Calculated maximum atomic spin moment, density, degree of spin polarisation near the Fermi level and mean nearest-neighbour distance for crystals of two elements

The table below lists the maximum atomic spin moment, density, degree of spin polarisation near the Fermi level and mean nearest-neighbour distance of 7 crystals of two elements, which I calculated with WC in Quantum ESPRESSO 7.5.

```
crystal   structure  max. spin moment of an atom (μB)  density (g/cm³)  degree of spin polarisation (%)  mean nearest-neighbour distance (Å)
FeO       rock salt                              3.41              6.2                             98.9                                2.124
CoNi2     CdI2 type                              1.76              9.4                             73.4                                2.445
FeCo3    Cu3Au type                              2.57              9.0                             66.0                                2.471
NiAu         P4/mmm                              0.38             15.4                             65.2                                2.635
NiPt         P4/mmm                              0.71             16.3                             47.2                                2.611
AlFe3    Cu3Au type                              2.34              6.9                             27.8                                2.549
MnNi3    Cu3Au type                              3.02              8.9                              7.9                                2.482
```

I see a tendency for the maximum atomic spin moment to run against the density: where the density is higher, the maximum atomic spin moment is mostly smaller. One exception is FeCo3: its density is higher than that of AlFe3 (9.0 g/cm³ against 6.9 g/cm³), yet its maximum atomic spin moment is larger (2.57 μB against 2.34 μB). No crystal in the table exceeds NiPt in density (16.3 g/cm³), and none falls below FeO (6.2 g/cm³).